For this exercise we take 7 crystals that contain cadmium and tabulate their Poisson's ratio, shear modulus and bulk modulus. Every value was calculated with rVV10, using Quantum ESPRESSO.

| crystal | structure | Poisson's ratio | shear modulus (GPa) | bulk modulus (GPa) |
|---|---|---|---|---|
| CdPbPF | P4/nmm | 0.39 | 13 | 55.7 |
| CdS | zinc blende | 0.37 | 16 | 56.3 |
| Li2CdSi | Heusler | 0.33 | 16 | 41.1 |
| Li2CdGe | Heusler | 0.31 | 17 | 39.4 |
| MgCdS2 | P-4m2 | 0.36 | 18 | 56.3 |
| CaCdPF | P4/nmm | 0.32 | 24 | 59.5 |
| MgCdO2 | P4/mmm | 0.29 | 66 | 138.1 |

The shear modulus and the Poisson's ratio broadly move in opposite directions: the crystals with a higher shear modulus are, for the most part, those with a lower Poisson's ratio. Compare MgCdS2 with Li2CdSi: MgCdS2 has the higher shear modulus, 18 GPa as against 16 GPa, and yet its Poisson's ratio (0.36) is higher than that of Li2CdSi (0.33). The shear modulus is highest for MgCdO2 (66 GPa) and lowest for CdPbPF (13 GPa).